The table lists effective electron mass and minimum direct gap for 10 crystals that contain oxygen, calculated at the LDA level with CP2K 2026.2. The crystal structures were relaxed beforehand with PBE. Mean atomic masses are taken from the formulas, not from the calculations. Some of these crystals exist only on paper. Calculations of this kind leave open whether they can be made.

```
crystal	structure	mean atomic mass (u)	electron mass (mₑ)	minimum direct gap (eV)
Mg3Zn5O8	Imm2	33.0	0.230	1.5
Mg2ZnCdO4	Pm	36.3	0.218	1.0
RbInSiO4	P6_3	41.8	0.475	2.7
AlFe2BiO6	R3	44.4	1.629	0.7
KLaZr2O6	Pmm2	45.6	0.648	3.5
AlIn3O6	R3	46.7	0.185	1.5
Cd2GeSnO6	R3	51.2	0.142	1.0
ZnCdSn2O4	Pm	59.9	0.504	0.8
ScPb2BiO6	Fm-3m	76.4	0.443	1.5
ScBi3O6	R3	76.8	0.857	2.1
```

The minimum direct gap of KLaZr2O6, 3.5 eV, is the largest minimum direct gap listed, while that of AlFe2BiO6, 0.7 eV, is the smallest minimum direct gap. No clear link between effective electron mass and minimum direct gap appears among these crystals. For the 3 crystals that contain cadmium, the mean minimum direct gap comes to 0.9 eV, while the other crystals give 1.9 eV.